The following table holds density and volume per atom of 7 crystals that contain chromium, as computed with PET-OMAD-S in UPET. Unlike the other columns, the mean atomic mass is read off the formula rather than computed.

```
crystal     structure  mean atomic mass (u)  density (g/cm³)  volume per atom (Å³)
Cr2InAgO8         I-4                    38              5.6                 11.29
TiCr3Al2C2       P3m1                    35              5.1                 11.41
VCr         CsCl type                    51              7.2                 11.88
CrWO6            P4cc                    41              5.4                 12.74
Na3LiCr2O8       Amm2                    22              2.8                 13.25
TaCr2        P6_3/mmc                    95             11.7                 13.44
CrMoO6           Amm2                    30              3.7                 13.75
```

CrMoO6 has the largest volume per atom in the table, at 13.75 Å³, and Cr2InAgO8 the smallest, at 11.29 Å³. Comparing the volume per atom with the density across the table reveals no clear pattern. Mean atomic mass over volume per atom gives the density. In units of u and Å³, the quotient needs a factor of 1.6605 to give g/cm³.